Table of elastic constant C44 and formation energy for crystals of space group P6_3/mmc that contain oxygen

Each of the 12 crystals of space group P6_3/mmc that contain oxygen in this table has its elastic constant C44 and formation energy given, calculated with SevenNet-0 in SevenNet.

```json
[
  {"crystal": "KLaO2", "C44 (GPa)": 12, "formation energy (eV/atom)": -2.497},
  {"crystal": "InCuO2", "C44 (GPa)": 12, "formation energy (eV/atom)": -1.177},
  {"crystal": "ScAlCd4O7", "C44 (GPa)": 18, "formation energy (eV/atom)": -1.827},
  {"crystal": "YInCd2O5", "C44 (GPa)": 28, "formation energy (eV/atom)": -1.889},
  {"crystal": "Ca3BPO3", "C44 (GPa)": 31, "formation energy (eV/atom)": -2.357},
  {"crystal": "Sc2Zn2O5", "C44 (GPa)": 41, "formation energy (eV/atom)": -2.555},
  {"crystal": "LiTaO2", "C44 (GPa)": 42, "formation energy (eV/atom)": -2.327},
  {"crystal": "Zn4AlInO7", "C44 (GPa)": 42, "formation energy (eV/atom)": -1.796},
  {"crystal": "Zn2Ga2O5", "C44 (GPa)": 46, "formation energy (eV/atom)": -1.662},
  {"crystal": "Zr2CO", "C44 (GPa)": 48, "formation energy (eV/atom)": -1.708},
  {"crystal": "Mg4ScAlO7", "C44 (GPa)": 51, "formation energy (eV/atom)": -2.920},
  {"crystal": "GaBiO3", "C44 (GPa)": 81, "formation energy (eV/atom)": -1.489}
]
```

No clear link between the elastic constant C44 and the formation energy shows up in these rows. Averaged over the 3 crystals that contain scandium, the formation energy is -2.434 eV/atom. Over the remaining ones it is -1.878 eV/atom.